Screening of films that contain hafnium by work function and mean nearest-neighbour distance

The table below lists the work function and mean nearest-neighbour distance of 14 films that contain hafnium, all calculated with PBEsol in the unnamed plane-wave code.

| crystal | crystal structure | film | work function (eV) | mean nearest-neighbour distance (Å) |
|---|---|---|---|---|
| Zr2HfB6(10-11) | – | 13 Å, Hf at the surface | 4.39 | 2.0224 |
| HfRe2(10-10) | P6_3/mmc | 4.5 Å | 4.20 | 2.6261 |
| Hf2SiC(100) | Pmn2_1 | 9.6 Å | 4.10 | 2.2666 |
| HfP(11-20) | P6_3/mmc | 7.3 Å | 4.09 | 2.4949 |
| HfTi2N3(10-10) | P-3m1 | 10.6 Å | 4.07 | 2.0422 |
| HfSn2(0001) | P6_222 | 12.6 Å | 4.06 | 2.9516 |
| Hf2GaCd(110) | – | 9 Å, Ga at the surface | 3.92 | 2.9397 |
| Hf2SeO3(110) | – | 11 Å, Se at the surface | 3.88 | 2.1293 |
| Hf2In5(100) | – | 10 Å, In at the surface | 3.84 | 2.9470 |
| HfPtSi2(010) | Pmn2_1 | 17.1 Å | 3.80 | 2.5218 |
| ZrHfTa2NbC5(010) | Imm2 | 6.8 Å | 3.54 | 2.1873 |
| LiHf2Cd(110) | – | 9 Å, Li at the surface | 3.49 | 2.8977 |
| Hf2Ti2NbN5(010) | Imm2 | 8.8 Å | 2.68 | 2.1212 |
| ZrHfTiN3(010) | Imm2 | 4.4 Å | 2.67 | 2.1401 |

Among these crystals, Zr2HfB6(10-11) has the largest work function, at 4.39 eV, while ZrHfTiN3(010) has the smallest work function, at 2.67 eV. Sorting by mean nearest-neighbour distance leaves the work function without a clear pattern.